## Calculated Poisson's ratio and mean nearest-neighbour distance for crystals that contain silicon

For 11 crystals that contain silicon I calculated the Poisson's ratio and mean nearest-neighbour distance with PBEsol, using VASP, and collected the results in the table below.

```
crystal            Poisson's ratio  mean nearest-neighbour distance (Å)
NbMoSi4 (Cmmm)                0.18                                2.640
Mg4SiSn (P4/mmm)              0.22                                2.800
LaIr2Si2 (I4/mmm)             0.23                                2.564
Si4GeSn (Imm2)                0.23                                2.421
CaLi4MgSi2 (R3m)              0.24                                2.661
Nb2NiSi2 (Immm)               0.24                                2.408
Si2GeSnO8 (Imm2)              0.27                                1.807
Si3Ge3N8 (R3)                 0.28                                1.765
ZrSiO4 (Cmmm)                 0.28                                1.853
Ti2Si3C5 (R3m)                0.33                                1.924
Ni4SiGeO8 (F-43m)             0.33                                1.812
```

The largest mean nearest-neighbour distance in the table belongs to Mg4SiSn (2.800 Å). The smallest belongs to Si3Ge3N8 (1.765 Å). Looking down the columns, crystals with a higher Poisson's ratio usually show a smaller mean nearest-neighbour distance. Ti2Si3C5 and Si2GeSnO8 go against the trend. The Poisson's ratio is higher for Ti2Si3C5 (0.33 versus 0.27), but the mean nearest-neighbour distance of Ti2Si3C5 (1.924 Å) is larger than that of Si2GeSnO8 (1.807 Å).